Here we compare 7 crystals that contain gallium by their density, minimum optical phonon frequency and minimum direct gap. Every value comes from an r2SCAN+rVV10 calculation in the unnamed plane-wave code.

```
crystal           density (g/cm³)  min. optical phonon at Γ (cm⁻¹)  minimum direct gap (eV)
GaInTe2 (P6_3mc)              5.5                               16                      0.7
GaIn3Se3S (P3m1)              5.2                               19                      0.9
Ga3InSe4 (P3m1)               5.2                               19                      1.1
GaInSeS (P-6m2)               4.8                               20                      1.2
GaAsP2Te6 (R3)                5.3                               30                      0.5
Ga2CCl2 (P-3m1)               4.7                               69                      1.7
GaInN2 (P3m1)                 6.6                              108                      0.7
```

Sort the crystals by minimum direct gap, and their densities mostly run the other way. Compare GaInN2 with GaAsP2Te6. The minimum direct gap is larger for GaInN2, 0.7 eV against 0.5 eV, and still the density of GaInN2 is higher: 6.6 g/cm³ against 5.3 g/cm³. The highest density belongs to GaInN2 (6.6 g/cm³) and the lowest to Ga2CCl2 (4.7 g/cm³).